## Computed density, bulk modulus and mean nearest-neighbour distance for crystals that contain gold

The table we put together listed the density, bulk modulus and mean nearest-neighbour distance of 9 crystals that contain gold, all calculated with vdW-DF-cx in SIESTA 5.4.2.

```
crystal                    density (g/cm³)  bulk modulus (GPa)  mean nearest-neighbour distance (Å)
LuAu (CsCl type)                      14.7               122.8                                3.013
LiMgAuSn (F-43m)                       7.7                66.5                                2.891
Cd2AgAu (Heusler)                     12.0               111.5                                2.878
Mg2AgAu (P4/mmm)                       8.3                83.6                                2.846
MgAu (CsCl type)                      10.4                94.5                                2.839
AgAuPd2 (C2/m)                        13.6               163.8                                2.808
Zn2AgAu (Heusler)                     11.8               149.8                                2.712
Li2AgAu (Heusler)                      8.8                57.6                                2.693
LaAuO3 (cubic perovskite)              9.0               163.7                                2.239
```

When we lined up bulk modulus against density, the crystals with a higher bulk modulus mostly had a higher density too, though not in every case. An exception we marked was LaAuO3. Its bulk modulus of 163.7 GPa was higher than the 111.5 GPa of Cd2AgAu, but its density of 9.0 g/cm³ came out lower than the 12.0 g/cm³ of Cd2AgAu. AgAuPd2 had a bulk modulus of 163.8 GPa and LaAuO3 one of 163.7 GPa, nearly equal, yet the density of AgAuPd2 was 13.6 g/cm³ and that of LaAuO3 was 9.0 g/cm³.